Formation energy, volume per atom and band gap of crystals that contain strontium

This memo reports formation energy, volume per atom and band gap for 13 crystals that contain strontium. All values come from r2SCAN calculations in GPAW 26.7.0.

```
crystal     structure  formation energy (eV/atom)  volume per atom (Å³)  band gap (eV)
Sr2HfTiO6        P4mm                       -3.51                 13.10            3.1
Sr2ZrNbO6      P4/mmm                       -3.31                 13.66            0.0
Sr2CdSi2O7    P-42_1m                       -2.88                 14.91            4.0
SrCaSn2O6       Fm-3m                       -2.40                 13.11            2.5
Sr2CuO3          Immm                       -2.28                 14.56            0.0
SrMgS2         P4/mmm                       -1.89                 23.36            2.3
SrMg2N2         P-3m1                       -0.86                 14.39            2.4
SrLaAuSi3        Amm2                       -0.72                 23.19            0.0
SrHg2As2        P-3m1                       -0.53                 26.44            0.0
SrAu5          P6/mmm                       -0.48                 21.64            0.0
SrSi2          P4_332                       -0.43                 23.36            0.0
SrCaNi8Sn4       I422                       -0.30                 16.61            0.0
SrAg4CS         P-6m2                        0.45                 21.11            0.0
```

At 26.44 Å³, the volume per atom of SrHg2As2 is the largest in the set. Sr2HfTiO6 has the smallest, 13.10 Å³. The volume per atom and the formation energy mostly increase together across the table. Compare SrMgS2 and SrCaNi8Sn4. The volume per atom of SrMgS2 is larger, 23.36 Å³ against 16.61 Å³, yet its formation energy of -1.89 eV/atom is lower than the -0.30 eV/atom of SrCaNi8Sn4. SrAg4CS and SrHg2As2 form another counterexample. SrHg2As2 carries the larger volume per atom of the two, 26.44 Å³ to 21.11 Å³, yet SrHg2As2 ends up with a lower formation energy, -0.53 eV/atom versus 0.45 eV/atom. The 5 crystals that contain oxygen have a mean volume per atom of 13.87 Å³, the others 21.26 Å³.